The table below lists the mean nearest-neighbour distance and surface energy of 13 films that contain gallium. All values were calculated with SevenNet-0 in SevenNet.

| crystal | crystal structure | film | mean nearest-neighbour distance (Å) | surface energy (J/m²) |
|---|---|---|---|---|
| YGaPb(10-10) | P-62m | 19.9 Å | 2.952 | 0.706 |
| ZrGa3(100) | I4/mmm | 9.7 Å | 2.781 | 1.197 |
| GaInSb2(11-20) | P3m1 | 8.9 Å | 2.721 | 0.288 |
| GaAlSb2(11-20) | R3m | 8.7 Å | 2.657 | 0.402 |
| Ga3SbAs2(010) | Imm2 | 18.5 Å | 2.510 | 0.558 |
| Ga5SbAs4(11-20) | R3m | 8.3 Å | 2.480 | 0.466 |
| ScAl2GaP4(110) | P4/mmm | 5.2 Å | 2.447 | 0.446 |
| Ga4Ni3(001) | C2/m | 13.7 Å | 2.399 | 1.080 |
| GaMo4S8(001) | F-43m | 9.7 Å | 2.341 | 0.344 |
| GaBSb2(11-20) | R3m | 6.0 Å | 2.234 | 0.280 |
| Sc2GaN3(010) | Immm | 4.5 Å | 2.113 | 0.933 |
| GaN(001) | rock salt | 8.4 Å | 2.086 | 0.547 |
| GaInN2(10-10) | R-3m | 3.7 Å | 2.025 | 1.283 |

In these data, the mean nearest-neighbour distance and the surface energy appear unrelated.